# Crystals of three elements: formation energy and maximum zone-centre phonon frequency without LO shift

Listed below are 11 crystals of three elements with their formation energy and maximum zone-centre phonon frequency without LO shift, all calculated in UPET with PET-OMat-S.

```
crystal      structure  formation energy (eV/atom)  max. phonon at Γ, no LO shift (cm⁻¹)
Hf4CN3            C2/m                       -1.65                                616.58
Hf4CN3          I4/mmm                       -1.65                                597.16
Ta3WN4            P2/m                       -0.81                                574.13
LaScSb4           Amm2                       -0.66                                163.85
Y2GaAg          P4/mmm                       -0.48                                147.52
Ni3IrSi4            R3                       -0.45                                379.89
CdCuS2           P-4m2                       -0.34                                281.33
GaInN2              Cm                       -0.19                                639.33
MgCuN     half-Heusler                       -0.02                                338.29
Ga6InN7           R-3m                        0.03                                598.16
Co4BC             I422                        0.08                                528.27
```

Averaged over the 3 crystals that contain carbon, the formation energy is -1.07 eV/atom, against -0.36 eV/atom for the rest. The formation energy and the maximum zone-centre phonon frequency without LO shift vary here without a clear connection.